The lattice parameter a, basal-plane product of resistivity and mean free path and basal-plane Drude plasma energy shown here were calculated for 6 crystals of the WC type with VASP 6.6.1 at the r2SCAN level. Mean atomic masses are taken from the formulas, not from the calculations.

```
crystal  mean atomic mass (u)  a (Å)  basal-plane product of resistivity and mean free path (×10⁻¹⁶ Ω m²)  basal-plane Drude plasma energy (eV)
MoP                        63   3.24                                                                13.11                                   5.2
WC                         98   2.91                                                                25.45                                   3.3
WP                        107   3.24                                                                12.28                                   5.6
RuRe                      144   2.74                                                                 6.22                                   7.4
RuOs                      146   2.72                                                                 5.80                                   8.2
PtRu                      148   2.75                                                                 5.38                                   6.8
```

In general, the basal-plane Drude plasma energy decreases as the lattice parameter a increases, though not in every case. Compare WP and WC. With 3.24 Å, the lattice parameter a of WP is larger than the 2.91 Å of WC, yet its basal-plane Drude plasma energy, 5.6 eV, is higher than 3.3 eV. Crystals that contain ruthenium, 3 in number, average 2.74 Å in lattice parameter a, compared with 3.13 Å for the rest.